### Crystals that contain oxygen and their net spin moments per atom

For this table we took 7 crystals that contain oxygen and ran PBEsol calculations in CP2K to get their net spin moments per atom. All the crystal structures had been relaxed beforehand with r2SCAN, and those were the structures the calculations used. The mean atomic mass was simply worked out from each formula and was not part of the calculated results.

```
crystal,mean atomic mass (u),net moment per atom (μB)
Sr2MnO3 (Immm),46,0.575
SrNiWPbO6 (F-43m),63,0.200
TiVO4 (Pnc2),27,0.167
HfVO4 (R-3m),49,0.167
LaMgTiO4 (I4mm),39,0.139
RuSi3O8 (Immm),26,0.139
MnSiO3 (R-3),26,0.000
```

Looking down the net spin moment per atom column, Sr2MnO3 came out on top with 0.575 μB, while MnSiO3 was at the other end with 0.000 μB. Crystals whose net spin moment per atom was larger usually had a mean atomic mass that was higher as well, with some exceptions. One exception was Sr2MnO3 against SrNiWPbO6. Sr2MnO3 had the larger net spin moment per atom (0.575 μB against 0.200 μB), yet its mean atomic mass was lower, 46 u against 63 u.